**Crystals of the CsCl type: formation energy and lattice parameter a**

The table lists the formation energy and lattice parameter a of 8 crystals of the CsCl type, calculated with PET-MAD-S 1.6 in UPET.

| crystal | formation energy (eV/atom) | a (Å) |
|---|---|---|
| InBr | -0.81 | 3.98 |
| ThPb | -0.43 | 3.92 |
| PbSe | -0.42 | 3.76 |
| SnSe | -0.12 | 3.66 |
| AuPt | 0.12 | 3.21 |
| TiV | 0.14 | 3.12 |
| GaPb | 0.19 | 3.71 |
| GeSe | 0.30 | 3.48 |

As a tendency, the formation energy was lower for crystals with a larger lattice parameter a. Against this tendency, the formation energy of GaPb (0.19 eV/atom) was higher than that of AuPt (0.12 eV/atom), even though its lattice parameter a was larger (3.71 Å against 3.21 Å). The 3 crystals that contain lead had a mean lattice parameter a of 3.80 Å, the others one of 3.49 Å. The calculated lattice parameter a was largest for InBr (3.98 Å) and smallest for TiV (3.12 Å).